I ran PET-OMat-S calculations in UPET 0.3.1 for 11 crystals of space group I-42m that contain selenium. The table gives their elastic constant C13, lattice parameter c and minimum optical phonon frequency.

```
crystal     C13 (GPa)  c (Å)  min. optical phonon at Γ (cm⁻¹)
Mn2GaAgSe4      43.26  11.43                             43.2
Ga2NiSe4        22.88  11.51                             68.3
Mg2GaCuSe4      42.41  11.60                             66.7
CaCu2GeSe4      43.58  10.29                             46.9
MgAl2Se4        21.90  11.94                             88.8
ScZn2CuSe4      49.68  11.74                             61.9
Ca2GaCuSe4      36.23  12.42                             51.6
MgGa2Se4        21.56  11.87                             81.2
TaCu3Se4        56.82  11.21                             51.6
Ga2FeSe4        26.54  11.38                             75.6
TiCoCu2Se4      62.19  11.13                             52.1
```

MgAl2Se4 has the highest minimum optical phonon frequency in the table, at 88.8 cm⁻¹. Mn2GaAgSe4 has the lowest, at 43.2 cm⁻¹. Minimum optical phonon frequency and elastic constant C13 mostly move in opposite directions. Where the minimum optical phonon frequency is higher, the elastic constant C13 is usually lower.

TiCoCu2Se4 is one case that doesn't fit. Its minimum optical phonon frequency of 52.1 cm⁻¹ is higher than the 43.2 cm⁻¹ of Mn2GaAgSe4. Its elastic constant C13 of 62.19 GPa is higher than the 43.26 GPa of Mn2GaAgSe4. Similar minimum optical phonon frequency doesn't mean similar elastic constant C13 here. Ca2GaCuSe4 and TiCoCu2Se4 have 51.6 cm⁻¹ and 52.1 cm⁻¹ for the first, and 36.23 GPa and 62.19 GPa for the second. These results do not tell us which of the crystals can be made. Some have never been made and exist only on paper.